The table holds Young's modulus and elastic constant C12 for 16 crystals of space group R3m. The values come from PET-OMat-S+D3(BJ) calculations run in UPET 0.3.1.

| crystal | Young's modulus (GPa) | C12 (GPa) |
|---|---|---|
| Cd2PI | 20.8 | 36.3 |
| Cd2AsBr | 22.8 | 38.0 |
| In4Se3S | 32.4 | 18.6 |
| InBi3Te3Se3 | 33.2 | 32.6 |
| MgZnCd3Te5 | 33.5 | 31.6 |
| Cd4Te2SeS | 36.5 | 34.8 |
| Cd3HgSe3S | 38.0 | 42.2 |
| Bi2TeSeS | 46.6 | 23.1 |
| SbAsTe2S | 54.7 | 24.7 |
| Al5BiSb4 | 69.4 | 33.9 |
| In4AsP2N | 74.2 | 44.5 |
| Al2SbAs | 80.9 | 38.7 |
| GaAlP2 | 123.6 | 52.3 |
| HfSiC2 | 126.7 | 93.6 |
| Ga3In2N5 | 201.1 | 88.1 |
| ZnGeN2 | 202.2 | 99.1 |

The highest Young's modulus in the table belongs to ZnGeN2 (202.2 GPa), the lowest to Cd2PI (20.8 GPa). Crystals with a higher elastic constant C12 mostly have a higher Young's modulus as well. An exception: Cd2PI, with elastic constant C12 36.3 GPa, has a Young's modulus of 20.8 GPa, while Bi2TeSeS, with elastic constant C12 23.1 GPa, has 46.6 GPa. So Cd2PI has the higher elastic constant C12, but its Young's modulus is lower. Mean Young's modulus: 159.2 GPa for the 3 crystals that contain nitrogen, 55.3 GPa for the rest.